Mean nearest-neighbour distance, formation energy and minimum optical phonon frequency of crystals that contain silicon

The mean nearest-neighbour distance, formation energy and minimum optical phonon frequency of 11 crystals that contain silicon were calculated with PET-OMat-S in UPET 0.3.1 and are gathered in the table that follows.

```
crystal            mean nearest-neighbour distance (Å)  formation energy (eV/atom)  min. optical phonon at Γ (cm⁻¹)
Nb3Si5Ge4C4 (Pm)                                2.1443                      0.1677                           −26.58
Cu2SiP2Cl2 (Fmm2)                               2.1526                     −0.3065                            10.21
Hf4TiSi5 (Immm)                                 2.6328                     −0.5178                            17.48
Co4RuSi10 (C2/m)                                2.3020                     −0.4074                            84.67
HfTiSi3Ge (Cm)                                  2.5625                     −0.5054                           100.65
Co3PtSi3Ge (Pm)                                 2.3180                     −0.4854                           102.19
Co4SiGe3 (Pm)                                   2.3274                     −0.2721                           103.18
ZrHfCu2Si4 (P4mm)                               2.5515                     −0.4875                           113.32
Si4PbC5 (Cm)                                    1.9204                      0.1599                           123.37
Si5GeC4 (Imm2)                                  1.9531                      0.0055                           127.24
Si4GeC3 (P-43m)                                 2.0048                      0.1853                           202.03
```

At 0.1853 eV/atom, the formation energy of Si4GeC3 is the highest listed, whereas that of Hf4TiSi5, at −0.5178 eV/atom, is the lowest. The mean nearest-neighbour distance and the formation energy largely move against each other, and a lower formation energy is found mostly among the crystals whose mean nearest-neighbour distance is larger. Among the crystals that break the pattern are Nb3Si5Ge4C4 and Si5GeC4, where a larger mean nearest-neighbour distance for Nb3Si5Ge4C4 (2.1443 Å against 1.9531 Å) goes with a higher formation energy (0.1677 eV/atom against 0.0055 eV/atom). A similar exception holds for Co4SiGe3 compared with Co4RuSi10: with 2.3274 Å against 2.3020 Å, Co4SiGe3 has the larger mean nearest-neighbour distance, but its formation energy is higher, at −0.2721 eV/atom as opposed to −0.4074 eV/atom for Co4RuSi10. A near match in mean nearest-neighbour distance (2.1443 Å for Nb3Si5Ge4C4, 2.1526 Å for Cu2SiP2Cl2) does not carry over to the formation energy, which is 0.1677 eV/atom for Nb3Si5Ge4C4 and −0.3065 eV/atom for Cu2SiP2Cl2. Separating out the 4 crystals that contain carbon gives a mean formation energy of 0.1296 eV/atom for that group and −0.4260 eV/atom for the remainder. Imaginary phonon frequencies are written as negative numbers in this table, and any such entry means that the structure is not stable in this form.